Table of calculated mean nearest-neighbour distance and surface energy: films with (110) faces

This table gives calculated values, not measured ones: the mean nearest-neighbour distance and surface energy of 11 films with (110) faces, obtained with MACE-MPA-0 in MACE.

| crystal | crystal structure | film | mean nearest-neighbour distance (Å) | surface energy (J/m²) |
|---|---|---|---|---|
| HfW(110) | CsCl type | 7.0 Å | 2.8436 | 2.27 |
| LaAlGe(110) | I4_1md | 7.7 Å | 2.7316 | 0.89 |
| ScZrCu2(110) | P4/mmm | 6.8 Å | 2.7120 | 1.32 |
| ThSi2(110) | I4_1/amd | 4.3 Å | 2.6340 | 1.11 |
| AlPt(110) | CsCl type | 8.7 Å | 2.6032 | 0.84 |
| Ni3Sn2Sb2(110) | C2/m | 7.7 Å | 2.5619 | 0.79 |
| GdYN2(110) | P4/mmm | 4.9 Å | 2.2476 | 0.90 |
| Sr2SnO4(110) | Cmce | 13.0 Å | 2.1644 | 1.08 |
| HfTa2Mo2C5(110) | C2/m | 8.9 Å | 2.1027 | 2.69 |
| Ti3NbN4(110) | P4/mmm | 10.8 Å | 2.0760 | 1.13 |
| SiGeO4(110) | C222_1 | 10.2 Å | 1.6676 | 1.06 |

In this table, the surface energy and the mean nearest-neighbour distance show no clear relation.